## A data brief on crystals of space group R-3: minimum direct gap and volume per atom

For 19 crystals of space group R-3, the minimum direct gap and volume per atom were calculated with PBEsol, using ABINIT 10.8.3, and are listed in the table.

| crystal | minimum direct gap (eV) | volume per atom (Å³) |
|---|---|---|
| Li8HfO6 | 5.6 | 8.706 |
| LiNbF6 | 5.5 | 15.013 |
| MgCdC2O6 | 4.6 | 10.268 |
| CaCdC2O6 | 4.4 | 11.753 |
| Li8SnO6 | 4.1 | 8.757 |
| BaSnB2O6 | 4.1 | 12.909 |
| MgGeO3 | 4.0 | 9.832 |
| Sr2LaTaO6 | 4.0 | 14.940 |
| Sr2ScTaO6 | 3.6 | 12.892 |
| CdTiO3 | 3.1 | 11.716 |
| SnPbO3 | 3.1 | 16.578 |
| AlInO3 | 2.8 | 10.539 |
| Li2MoGeO6 | 2.6 | 9.467 |
| Al6MoO12 | 2.5 | 9.030 |
| Na2TaNbO6 | 2.4 | 11.801 |
| LiNbCl6 | 2.2 | 23.368 |
| CdGeO3 | 1.7 | 11.379 |
| TaNbAg2O6 | 1.5 | 11.904 |
| SiSn3O8 | 1.3 | 10.131 |

Across these entries, the volume per atom and the minimum direct gap vary without an evident pattern between them.